Here we look at 10 crystals of four elements. Their volume per atom and band gap were calculated with r2SCAN, using the unnamed code, and are given in the table. Unlike the other columns, the mean atomic mass is taken from the formula and not from the calculations. These results do not tell us if all the crystals can be made in practice. Some of them have only been described on paper.

```
crystal              volume per atom (Å³)  band gap (eV)  mean atomic mass (u)
Al4Fe2CoNi (P4/mmm)                11.419           0.00                 42.16
ScZrTaO6 (P4_2nm)                  12.179           3.83                 45.90
Zr2TiNbN4 (P-6m2)                  11.041           0.00                 47.41
CoIrSiGe (P2_1)                    12.682           0.00                 87.97
InSbTeSe (Ima2)                    31.801           0.00                110.79
SrHf2PbO6 (P4/mmm)                 14.035           3.70                 74.78
AlGaIn2As4 (Pm)                    25.491           0.69                 78.25
Ti3Nb3Al2C4 (P-3m1)                13.037           0.00                 43.69
Y2AlGaN4 (P3m1)                    14.535           1.61                 41.32
CaZr2PbO6 (Cmmm)                   13.713           3.40                 52.57
```

The 3 crystals that contain oxygen have a mean band gap of 3.64 eV, compared with 0.33 eV for the others. In this table we could not see any clear relation between the band gap and the volume per atom.